## Computed maximum zone-centre phonon frequency without LO shift and volume per atom for crystals of two elements

We calculated the maximum zone-centre phonon frequency without LO shift and volume per atom of 16 crystals of two elements with CHGNet 0.3.0+D3(BJ), using the chgnet package, and collected the results in this table. The mean atomic mass column comes straight from the chemical formula, not from the calculations.

```
crystal    structure  max. phonon at Γ, no LO shift (cm⁻¹)  mean atomic mass (u)  volume per atom (Å³)
WSe2        P6_3/mmc                                 296.0                   114                  20.0
GaTe           P-6m2                                 188.7                    99                  29.7
GaP      zinc blende                                 242.0                    50                  20.1
SiO2          P3_221                                1094.8                    20                  12.7
GaSe           P-6m2                                 202.2                    74                  23.8
GaS            P-6m2                                 297.8                    51                  20.7
CO2             Pbcn                                2320.2                    15                  15.9
MoSe2            R3m                                 307.2                    85                  19.8
TiS3          P2_1/m                                 595.2                    36                  17.7
Bi2O3          Fd-3m                                 576.4                    93                  17.6
ZrSe2      CdI2 type                                 192.1                    83                  25.1
HfSe2      CdI2 type                                 213.5                   112                  23.9
InSe           P-6m2                                 166.9                    97                  29.1
GaAs     zinc blende                                 173.6                    72                  22.4
K3P         P6_3/mmc                                 156.2                    37                  34.1
SiGe     zinc blende                                 277.9                    50                  21.2
```

The maximum zone-centre phonon frequency without LO shift ranges from 156.2 cm⁻¹ for K3P up to 2320.2 cm⁻¹ for CO2. Crystals with a higher maximum zone-centre phonon frequency without LO shift tend to have a smaller volume per atom. Not every pair fits. The maximum zone-centre phonon frequency without LO shift of ZrSe2 is higher than that of GaAs (192.1 cm⁻¹ against 173.6 cm⁻¹), and still the volume per atom of ZrSe2 is larger (25.1 Å³ against 22.4 Å³). The series GaS 297.8 cm⁻¹, GaSe 202.2 cm⁻¹, GaTe 188.7 cm⁻¹ swaps one element for the next one down its group, and each time the maximum zone-centre phonon frequency without LO shift goes down.